**Reading a table of crystals of space group I-42m: maximum zone-centre phonon frequency without LO shift, minimum optical phonon frequency and density**

Consider the following 12 crystals of space group I-42m. Their maximum zone-centre phonon frequency without LO shift, minimum optical phonon frequency and density were calculated using the unnamed plane-wave code at the HSE06 level, and the results are given in the table. The mean atomic mass column is obtained from the formula alone, not from the computed results.

<table>
<tr><th>crystal</th><th>max. phonon at Γ, no LO shift (cm⁻¹)</th><th>min. optical phonon at Γ (cm⁻¹)</th><th>mean atomic mass (u)</th><th>density (g/cm³)</th></tr>
<tr><td>AlGaIn2Te4</td><td>319.0</td><td>-26</td><td>104.6</td><td>5.6</td></tr>
<tr><td>MgCd2HgSe4</td><td>278.0</td><td>38</td><td>95.7</td><td>5.6</td></tr>
<tr><td>Zn2GaAgSe4</td><td>250.5</td><td>49</td><td>78.0</td><td>5.4</td></tr>
<tr><td>ZnCu2PbS4</td><td>325.8</td><td>69</td><td>66.0</td><td>5.3</td></tr>
<tr><td>HfZnCu2S4</td><td>373.0</td><td>67</td><td>62.4</td><td>5.1</td></tr>
<tr><td>AlGaIn2Se4</td><td>376.6</td><td>-41</td><td>80.3</td><td>5.1</td></tr>
<tr><td>LiAlCd2Se4</td><td>356.7</td><td>57</td><td>71.8</td><td>4.6</td></tr>
<tr><td>NaZn2AlTe4</td><td>315.6</td><td>43</td><td>86.4</td><td>4.6</td></tr>
<tr><td>Zn2InCuS4</td><td>335.4</td><td>83</td><td>54.7</td><td>4.4</td></tr>
<tr><td>ZnAl2Se4</td><td>412.5</td><td>91</td><td>62.2</td><td>4.3</td></tr>
<tr><td>AlGaIn2S4</td><td>458.9</td><td>-59</td><td>56.8</td><td>4.0</td></tr>
<tr><td>Mg2AlCuSe4</td><td>352.4</td><td>67</td><td>56.9</td><td>3.9</td></tr>
</table>

The series AlGaIn2S4 4.0 g/cm³, AlGaIn2Se4 5.1 g/cm³, AlGaIn2Te4 5.6 g/cm³ shows the density growing steadily as one element is replaced by the next one down its group. As a general tendency, where the mean atomic mass is higher, the density is higher too.

Compare NaZn2AlTe4 with ZnCu2PbS4: NaZn2AlTe4 has the higher mean atomic mass, 86.4 u as against 66.0 u, and yet its density (4.6 g/cm³) is lower than that of ZnCu2PbS4 (5.3 g/cm³). The atoms of NaZn2AlTe4 take up more room than those of ZnCu2PbS4, at 31.51 Å³ against 20.80 Å³. Because density is the mean atomic mass divided by the volume per atom, that is the whole reason NaZn2AlTe4 is the less dense, even though its atoms are heavier. The 7 crystals that contain aluminium have a mean density of 4.6 g/cm³, while the others average 5.2 g/cm³. Before going further, check the phonon frequencies in the table for negative values. By convention these denote imaginary frequencies, which show that the structure is not stable as it stands. Calculations of this kind do not show whether all of these crystals can be made, and some of them exist only on paper.